Elastic constant C44, Young's modulus, bulk modulus and mean nearest-neighbour distance of crystals of four elements

For 11 crystals of four elements we calculated the elastic constant C44, Young's modulus, bulk modulus and mean nearest-neighbour distance with SevenNet-0+D3(BJ), using SevenNet 0.13.0, and collected the results in the table below.

```
crystal     structure  C44 (GPa)  Young's modulus (GPa)  bulk modulus (GPa)  mean nearest-neighbour distance (Å)
YScAlN3          P3m1     114.59                 250.49                 219                                 2.21
HfSi2SnO8       I-4m2      87.97                 248.05                 210                                 1.72
AlGaIn2O6          R3      66.03                 190.12                 181                                 1.97
YAl2GaN4        P-42m      72.14                 154.63                 165                                 1.98
NaLiTa2O6          R3      70.31                 176.01                 117                                 1.99
Ba3ZrPb2O9      P-3m1      73.41                 168.34                 116                                 2.30
Ba2AgSbO6        I4/m      24.13                  93.11                  97                                 2.17
Al2GaInSe6         R3      15.01                  53.58                  78                                 2.54
ZnBeCdTe3        P3m1       9.58                  33.20                  47                                 2.56
Zr2TiVS8        P-3m1      10.51                  57.60                  40                                 2.48
Ga4TeSeS2         R3m       6.92                  29.54                  21                                 2.44
```

As a rule, the elastic constant C44 is higher where the bulk modulus is higher. This is a tendency, not a strict law. AlGaIn2O6 and Ba3ZrPb2O9 go against this tendency. AlGaIn2O6 has the higher bulk modulus of the two (181 GPa against 116 GPa), yet its elastic constant C44 (66.03 GPa) is lower than that of Ba3ZrPb2O9 (73.41 GPa). Of the crystals listed, YScAlN3 has the highest elastic constant C44 (114.59 GPa) and Ga4TeSeS2 the lowest (6.92 GPa).